Results for crystals of space group C222: volume per atom and lattice parameter b

Below are calculated values for 8 crystals of space group C222. The table gives the volume per atom and lattice parameter b, computed with revPBE in SIESTA.

| crystal | volume per atom (Å³) | b (Å) |
|---|---|---|
| Si2GeO6 | 15.033 | 9.117 |
| Si2SnO6 | 16.639 | 9.587 |
| Ti2GeO6 | 19.521 | 9.794 |
| HfSi2O6 | 17.407 | 9.914 |
| HfNb2O6 | 24.282 | 10.713 |
| AuPdSn8 | 26.589 | 11.935 |
| CuPdSn8 | 25.772 | 11.954 |
| AgPdSn8 | 26.760 | 12.001 |

As a tendency, the volume per atom is larger in crystals whose lattice parameter b is larger. An exception to the trend: HfSi2O6 has a larger lattice parameter b than Ti2GeO6 (9.914 Å against 9.794 Å), but a smaller volume per atom (17.407 Å³ against 19.521 Å³). The largest volume per atom belongs to AgPdSn8, at 26.760 Å³. The smallest belongs to Si2GeO6, at 15.033 Å³.